Crystals of space group I-4: formation energy, transverse speed of sound and elastic constant C44

For 16 crystals of space group I-4, I calculated the formation energy, transverse speed of sound and elastic constant C44 with MACE-MPA-0 in MACE. The results are in the table below. The mean atomic mass follows from the formula alone and was not calculated.

\begin{tabular}{lrrrr}
\hline
crystal & formation energy (eV/atom) & transverse speed of sound (km/s) & C44 (GPa) & mean atomic mass (u) \\
\hline
ScTaSi2O8 & -3.033 & 4.0 & 66 & 34.2 \\
AlCd2CuSe4 & -0.629 & 1.8 & 26 & 78.9 \\
Al4As3PO16 & -2.327 & 2.8 & 16 & 25.8 \\
HfGe2SnO8 & -2.226 & 3.1 & 48 & 47.5 \\
Zn4SiSnO8 & -1.842 & 2.6 & 47 & 38.3 \\
Mg4SiGeO8 & -2.684 & 3.6 & 64 & 23.3 \\
HfWS4 & -0.683 & 1.2 & 8 & 81.8 \\
AlAgSnTe4 & -0.300 & 1.6 & 19 & 109.1 \\
Sc2CuAgS4 & -1.119 & 1.7 & 14 & 48.7 \\
AgSiBO4 & -2.178 & 3.4 & 42 & 30.1 \\
Zn4BeSe5 & -0.735 & 2.4 & 41 & 66.5 \\
Sc2AlGaN4 & -1.241 & 3.5 & 77 & 30.3 \\
YAlIn2N4 & -0.661 & 2.9 & 64 & 50.2 \\
Zn2InPN4 & -0.284 & 3.6 & 102 & 41.6 \\
TiAlAgTe4 & -0.393 & 1.2 & 10 & 99.0 \\
BeSeO4 & -1.485 & 3.1 & 35 & 25.3 \\
\hline
\end{tabular}

Crystals with a higher elastic constant C44 tend, on the whole, to have a higher transverse speed of sound as well. This does not hold for Zn4SiSnO8 and BeSeO4. The elastic constant C44 of Zn4SiSnO8 is higher, at 47 GPa against 35 GPa, but its transverse speed of sound is lower, at 2.6 km/s against 3.1 km/s. Of the crystals in the table, 3 contain nitrogen. Their mean elastic constant C44 is 81 GPa, while that of the others is 34 GPa.